## Table of Drude plasma energy, density of states near the Fermi level and product of resistivity and mean free path for elemental crystals

For 7 elemental crystals, the table gives the Drude plasma energy, density of states near the Fermi level and product of resistivity and mean free path as calculated with PBEsol in FLEUR MaX-R8.1. All crystal structures were relaxed beforehand with r2SCAN.

```
crystal	structure	Drude plasma energy (eV)	DOS within 0.2 eV of the Fermi level (states/eV per atom)	resistivity × mean free path (×10⁻¹⁶ Ω m²)
Pd	R-3m	5.95	2.30	4.70
Rh	hcp	8.33	1.67	3.70
Pt	fcc	8.77	1.84	3.49
Ag	fcc	9.07	0.27	8.51
Ir	hcp	9.27	1.17	3.90
Al	hcp	12.78	0.41	4.74
Al	bcc	13.60	0.42	4.46
```

Of all entries, Pd has the highest density of states near the Fermi level and Ag the lowest density of states near the Fermi level, with 2.30 states/eV per atom and 0.27 states/eV per atom. Where the density of states near the Fermi level is higher, the Drude plasma energy is mostly lower. Compared with Ag, Al (bcc) has the higher density of states near the Fermi level (0.42 states/eV per atom against 0.27 states/eV per atom), yet its Drude plasma energy is higher, at 13.60 eV against 9.07 eV.